SevenNet was used with SevenNet-0 to calculate the formation energy, lattice parameter a and density of 17 crystals of the Cu3Au type. The table gives the results. The mean atomic mass is not a calculated result. It follows from the formula.

```
crystal	formation energy (eV/atom)	mean atomic mass (u)	a (Å)	density (g/cm³)
MgAu3	-0.4042	153.80	4.15	14.322
TiPd3	-0.6525	91.78	3.93	10.033
LaPd3	-0.7943	114.54	4.23	10.030
ScPt3	-1.0379	157.55	4.01	16.250
TaCd3	0.2897	129.55	4.32	10.700
CuAu3	-0.0137	163.61	4.05	16.348
LiAl3	-0.1113	21.97	4.02	2.238
Ni3Rh	0.0639	69.75	3.61	9.816
MgCd3	-0.0631	90.38	4.45	6.795
LuPd3	-0.9390	123.56	4.09	12.014
TaRh3	-0.6081	122.42	3.90	13.663
LaPb3	-0.4466	190.13	4.98	10.245
AlCu3	-0.1881	54.41	3.68	7.249
Fe3Si	-0.3408	48.91	3.56	7.187
MgSn3	-0.0388	95.11	4.72	6.002
ScPd3	-0.8879	91.05	4.01	9.348
Li3Cu	0.0152	21.09	3.93	2.306
```

- Where the mean atomic mass is higher, the density is mostly higher too.
- MgSn3 and Ni3Rh break the tendency. With 95.11 u, the mean atomic mass of MgSn3 is higher than the 69.75 u of Ni3Rh. Its density, 6.002 g/cm³, is lower than the 9.816 g/cm³ of Ni3Rh.
- Density is mean atomic mass divided by volume per atom. MgSn3 has the higher mean atomic mass. Its volume per atom is also larger, 26.312 Å³ against 11.799 Å³ for Ni3Rh. The volume difference is large enough to make MgSn3 the less dense crystal.
- LaPb3 and MgAu3 form another exception. LaPb3 has the higher mean atomic mass, 190.13 u against 153.80 u. Its density is nonetheless lower, 10.245 g/cm³ against 14.322 g/cm³.
- LaPb3 is less dense than MgAu3 despite its heavier atoms. The explanation lies in the room they take. Each atom of LaPb3 occupies 30.818 Å³. Each atom of MgAu3 occupies 17.833 Å³. Since density is mass per atom over volume per atom, this settles it.
- The density is highest for CuAu3 and lowest for LiAl3. The values are 16.348 g/cm³ and 2.238 g/cm³.